Maximum atomic spin moment, gap between filled and empty levels and change in volume per atom across iron-doped crystals that contain oxygen

For 15 iron-doped crystals that contain oxygen, maximum atomic spin moment, gap between filled and empty levels and change in volume per atom were calculated with PBEsol, using the unnamed code. The results are tabulated below.

```
crystal	crystal structure	defect	max. spin moment of an atom (μB)	gap between filled and empty levels (eV)	change in volume (%)
Nb2O5	C2/c	Fe-doped, cell of 28 atoms	1.87	0.9	-3.2
BaZrO3	cubic perovskite	Fe-doped, cell of 40 atoms	3.13	0.0	-2.2
Bi2SeO2	I4/mmm	Fe-doped, cell of 25 atoms	3.63	0.3	-2.1
BaSnO3	cubic perovskite	Fe-doped, cell of 40 atoms	3.15	0.0	-1.7
In2O3	R-3c	Fe-doped, cell of 40 atoms	3.86	0.3	-1.3
CrBO3	R-3c	Fe-doped, cell of 40 atoms	2.41	0.3	-1.0
MgMn4O6	P-1	Fe-doped, cell of 33 atoms	3.61	0.1	-0.4
BaLa2PdO5	P4/mbm	Fe-doped, cell of 36 atoms	3.27	0.2	-0.1
AlCuO2	P6_3/mmc	Fe-doped, cell of 32 atoms	2.62	0.0	0.1
MgVO3	Cmcm	Fe-doped, cell of 40 atoms	3.54	0.0	0.2
LiTaO3	R3c	Fe-doped, cell of 40 atoms	3.05	0.0	0.3
LiO	P6_3/mmc	Fe-doped, cell of 72 atoms	2.68	0.0	0.3
Mg4NiO5	C2/m	Fe-doped, cell of 50 atoms	3.54	0.0	0.5
SiO2	I-42d	Fe-doped, cell of 24 atoms	2.87	0.7	0.5
GeO2	P3_121	Fe-doped, cell of 27 atoms	2.86	0.8	1.7
```

The largest maximum atomic spin moment in the table belongs to Fe-doped In2O3 (3.86 μB), the smallest to Fe-doped Nb2O5 (1.87 μB). In this set, maximum atomic spin moment does not follow gap between filled and empty levels in any clear way.